**Computed net spin moments per atom for crystals that contain manganese**

Calculations with FLEUR at the PBEsol level yielded the net spin moments per atom reported below for 15 crystals that contain manganese. Structural relaxation preceded these calculations and was done with r2SCAN. The column of mean atomic masses is derived from the formulas and is not a result of the calculations.

```
crystal,net moment per atom (μB),mean atomic mass (u)
MnPt (P4/mmm),2.2,125
MnCoPdPt (Pmmm),1.5,104
MnPd2Sn (Heusler),1.0,97
Mn2TeSe (P4/mmm),0.0,79
Mn3Sn (Cu3Au type),2.4,71
Mn2Ni9Pt (Cmmm),1.0,69
ZrMn2 (cubic Laves),0.5,67
MnFeCo2Ni4 (Pmm2),1.4,58
Mn2AlCo (F-43m),1.8,49
ScMnS2 (P4/mmm),1.1,41
Sc3MnS4 (Pm-3m),0.5,40
MgMn4S6 (R-3),0.1,40
MnO (wurtzite),2.5,35
MnB (I4_1/amd),0.9,33
Li2Mn3GaO8 (R-3m),0.6,27
```

Among the crystals in the table, MnO has the largest net spin moment per atom (2.5 μB), whereas Mn2TeSe has the smallest (0.0 μB). The mean atomic mass does not follow the net spin moment per atom in any evident way across this set.